**Results for point defects in crystals that contain sulfur: maximum shift of a host atom, gap between filled and empty levels, defect formation energy and outward shift of the neighbours**

For 16 point defects in crystals that contain sulfur, maximum shift of a host atom, gap between filled and empty levels, defect formation energy and outward shift of the neighbours were calculated with PBE+D3(BJ) using VASP 6.6.1. The results are given below.

```
crystal     crystal structure                                                                  defect  max. shift of a host atom (Å)  gap between filled and empty levels (eV)  defect formation energy (eV)  mean outward shift of neighbours (Å)
HfSeS                    P3m1                                            Se vacancy, cell of 26 atoms                          0.297                                       0.0                           3.4                                  0.30
NbGaSe2S2                  Pm                               S vacancy (2-fold site), cell of 23 atoms                          0.690                                       0.1                           1.3                                  0.57
In4TeSe2S                P3m1                       Te-on-Se antisite (site 1 of 2), cell of 32 atoms                          0.066                                       0.3                           0.5                                  0.06
Sn4SeS7                    Pm                               S vacancy (site 4 of 7), cell of 23 atoms                          0.687                                       0.4                           1.7                                  0.01
MoS2                 P6_3/mmc  S vacancy, +0.75% biaxial strain in the (0001) plane, cell of 23 atoms                          0.038                                       0.2                           1.9                                 -0.02
WMo2Se3S3                  Cm                     Mo vacancy (next to 2 S and 4 Se), cell of 26 atoms                          0.178                                       0.0                           6.0                                 -0.03
Zr2Hf2Se7S                 Pm              Zr-on-Hf antisite (next to 1 S and 5 Se), cell of 24 atoms                          0.025                                       0.2                           0.0                                  0.02
WMo3Se2S6                P3m1                              Mo vacancy (site 2 of 3), cell of 35 atoms                          0.181                                       0.0                           5.7                                 -0.01
W2MoS6                     Cm                               S vacancy (site 5 of 6), cell of 26 atoms                          0.068                                       0.3                           3.3                                 -0.01
NbS2Cl2                  C2/m                                            Nb vacancy, cell of 29 atoms                          0.386                                       0.0                           5.5                                 -0.01
W4Se3S5                    Cm                        Se-on-S antisite (site 5 of 5), cell of 24 atoms                          0.038                                       0.8                           0.6                                  0.02
Mo2Se3S                 P-6m2                       Se-on-Mo antisite (site 2 of 3), cell of 36 atoms                          0.203                                       0.0                           5.1                                  0.17
W3MoSe4S4                Pmm2                     Se vacancy (next to 1 Mo and 2 W), cell of 23 atoms                          0.087                                       0.6                           2.9                                 -0.07
Sb8Se5S7                   Pm                              Se vacancy (site 3 of 5), cell of 39 atoms                          0.573                                       0.8                           1.6                                 -0.21
ZnCdP2S6                   C2                                             P vacancy, cell of 29 atoms                          1.678                                       0.3                           2.7                                 -0.38
Mo2SeS3                Pmn2_1                               S vacancy (site 1 of 3), cell of 23 atoms                          0.050                                       0.1                           3.4                                 -0.02
```

The highest defect formation energy in the table belongs to the Mo vacancy in WMo2Se3S3 (6.0 eV), the lowest to the Zr-on-Hf antisite in Zr2Hf2Se7S (0.0 eV). Crystals with a larger gap between filled and empty levels tend to have a lower defect formation energy. The tendency does not hold for the Se vacancy in W3MoSe4S4 compared with the Zr-on-Hf antisite in Zr2Hf2Se7S. With gap between filled and empty levels values of 0.6 eV and 0.2 eV, their defect formation energies are 2.9 eV and 0.0 eV, so the defect formation energy of the Se vacancy in W3MoSe4S4 is higher. Averaged over the 7 entries that contain molybdenum, the defect formation energy is 4.0 eV, compared with 1.9 eV for the rest.

The energies below are for neutral defects and assume that atoms are exchanged with the pure elements.